## Results for crystals of space group Pm that contain sulfur: band gap, density and volume per atom

Below are calculated values for 8 crystals of space group Pm that contain sulfur. The table gives the band gap, density and volume per atom, computed with r2SCAN+rVV10 in VASP 6.6.1. The mean atomic mass is not a result of the calculations. It follows from the formula.

\begin{tabular}{lrrrr}
\hline
crystal & band gap (eV) & density (g/cm³) & mean atomic mass (u) & volume per atom (Å³) \\
\hline
Pb4Te2SeS & 0.78 & 7.943 & 149.4 & 31.2 \\
Pb4TeSe2S & 0.52 & 7.878 & 143.3 & 30.2 \\
Al4In4Se5S3 & 1.44 & 4.208 & 66.1 & 26.1 \\
Ga4In4Se5S3 & 1.10 & 4.916 & 76.8 & 26.0 \\
Ta3WTe7S & 0.00 & 8.891 & 137.7 & 25.7 \\
Sn2SeS3 & 1.32 & 4.781 & 68.8 & 23.9 \\
WSeS & 1.02 & 8.386 & 98.3 & 19.5 \\
WMoSe2S2 & 1.00 & 7.173 & 83.6 & 19.4 \\
\hline
\end{tabular}

The highest density belongs to Ta3WTe7S, at 8.891 g/cm³. The lowest belongs to Al4In4Se5S3, at 4.208 g/cm³. The density and the band gap tend to move in opposite directions. A higher density usually comes with a smaller band gap. An exception to the trend: WSeS has a higher density than Pb4TeSe2S (8.386 g/cm³ against 7.878 g/cm³), but a larger band gap (1.02 eV against 0.52 eV). The mean density is 8.237 g/cm³ for the 3 crystals that contain tellurium, and 5.893 g/cm³ for the others.